Crystals of space group P31m that contain carbon: lattice parameter a, formation energy, density and band gap

Here are 9 crystals of space group P31m that contain carbon. Their lattice parameter a, formation energy, density and band gap were calculated with r2SCAN in the unnamed code.

| crystal | a (Å) | formation energy (eV/atom) | density (g/cm³) | band gap (eV) |
|---|---|---|---|---|
| NbV5C3 | 5.067 | -0.5649 | 6.23 | 0.00 |
| HfWCN | 5.174 | -0.6748 | 14.42 | 0.00 |
| Hf3W3C5N | 5.242 | -0.3634 | 14.09 | 0.00 |
| Ti5NbC3 | 5.307 | -0.7271 | 5.09 | 0.00 |
| Ta5NbC3 | 5.394 | -0.7133 | 13.77 | 0.00 |
| Hf5NbC3 | 5.632 | -0.7297 | 11.78 | 0.00 |
| Si2GePb3C6 | 5.911 | 0.8385 | 7.92 | 0.78 |
| SiSn5C6 | 6.028 | 0.5468 | 6.43 | 1.73 |
| Si2SnC | 6.283 | 0.3417 | 4.46 | 0.55 |

Si2SnC has the largest lattice parameter a (6.283 Å), NbV5C3 the smallest (5.067 Å). Crystals with a larger lattice parameter a mostly have a larger band gap too.

An exception: Si2SnC has a larger lattice parameter a than Si2GePb3C6 (6.283 Å, 5.911 Å), and still its band gap is smaller (0.55 eV, 0.78 eV). For the 3 entries that contain silicon, the lattice parameter a averages 6.074 Å. The remaining ones average 5.303 Å.